Using UPET at the PET-OMat-S level, the longitudinal speed of sound, Debye temperature and formation energy were worked out for 11 crystals that contain carbon, as the table shows. The average atomic mass came from the formula alone, not from the calculations.

| crystal | structure | longitudinal speed of sound (km/s) | elastic Debye temperature (K) | mean atomic mass (u) | formation energy (eV/atom) |
|---|---|---|---|---|---|
| Ge3C5 | P-43m | 8.97 | 865.2 | 34.74 | 0.65 |
| SiC | R-3m | 11.97 | 1166.8 | 20.05 | 0.04 |
| Si5GeC4 | Imm2 | 9.62 | 849.3 | 26.11 | 0.01 |
| La3AlC | Pm-3m | 4.30 | 275.6 | 91.14 | −0.23 |
| AlWCN | P3m1 | 5.90 | 392.1 | 59.21 | −0.26 |
| TaWCN | P-6 | 5.98 | 476.4 | 97.70 | −0.39 |
| Ta4CrC5 | R-3m | 6.28 | 548.3 | 83.59 | −0.46 |
| HfVMoC2 | R3m | 6.26 | 503.0 | 69.88 | −0.47 |
| TaNb2CN2 | Amm2 | 7.53 | 653.6 | 67.80 | −0.91 |
| ZrNb2CN2 | P3m1 | 7.62 | 616.3 | 52.84 | −1.03 |
| Zr2TaNbC2N2 | Pc | 7.12 | 590.3 | 63.54 | −1.13 |

Broadly, the crystals with the higher longitudinal speeds of sound were also those with the higher Debye temperatures. The tendency did not hold for Si5GeC4 and Ge3C5. Although Si5GeC4 had the higher longitudinal speed of sound, 9.62 km/s against 8.97 km/s, its Debye temperature was lower (849.3 K against 865.2 K). Among these crystals, SiC had the highest Debye temperature, at 1166.8 K, and La3AlC the lowest, at 275.6 K.